Table contents: density, mean nearest-neighbour distance and density of states near the Fermi level of 11 crystals that contain silver, from PBEsol calculations performed with VASP. The mean atomic mass is not a calculated quantity. It follows directly from the chemical formula.

| crystal | structure | density (g/cm³) | mean atomic mass (u) | mean nearest-neighbour distance (Å) | DOS within 0.2 eV of the Fermi level (states/eV per atom) |
|---|---|---|---|---|---|
| Al4CoNiAg2 | I4mm | 6.717 | 55 | 2.561 | 0.33 |
| Zr2CuAgSi4 | P-4m2 | 6.112 | 58 | 2.610 | 0.40 |
| Na2AgSn | F-43m | 5.212 | 68 | 3.044 | 0.39 |
| Ni2CuAg | F-43m | 9.820 | 72 | 2.512 | 1.28 |
| YAgSi | P-62m | 6.455 | 75 | 2.746 | 0.16 |
| Cu3Ag3SnP | Pmm2 | 9.062 | 83 | 2.644 | 0.24 |
| AgAuO2 | P-3m1 | 10.455 | 84 | 2.291 | 0.59 |
| AlCu2AgTe4 | I-42m | 5.951 | 97 | 2.565 | 0.61 |
| CdAg3 | Cu3Au type | 10.438 | 109 | 2.905 | 0.27 |
| Ag2AuSn | Ama2 | 12.081 | 133 | 2.897 | 0.27 |
| AgAu4Pd | P-6m2 | 16.536 | 167 | 2.681 | 0.34 |

The density of AgAu4Pd, 16.536 g/cm³, is the maximum of the set. The minimum, 5.212 g/cm³, belongs to Na2AgSn. A higher mean atomic mass is mostly accompanied by a higher density.

AlCu2AgTe4 deviates from this trend: its mean atomic mass (97 u) exceeds that of Ni2CuAg (72 u), yet its density (5.951 g/cm³) is lower than that of Ni2CuAg (9.820 g/cm³). The volume per atom of AlCu2AgTe4 (26.94 Å³) exceeds that of Ni2CuAg (12.21 Å³). Because density is mean atomic mass over volume per atom, this is why AlCu2AgTe4 is less dense although its atoms are heavier. The 3 crystals that contain gold have a mean density of 13.024 g/cm³, against 7.471 g/cm³ for the remainder.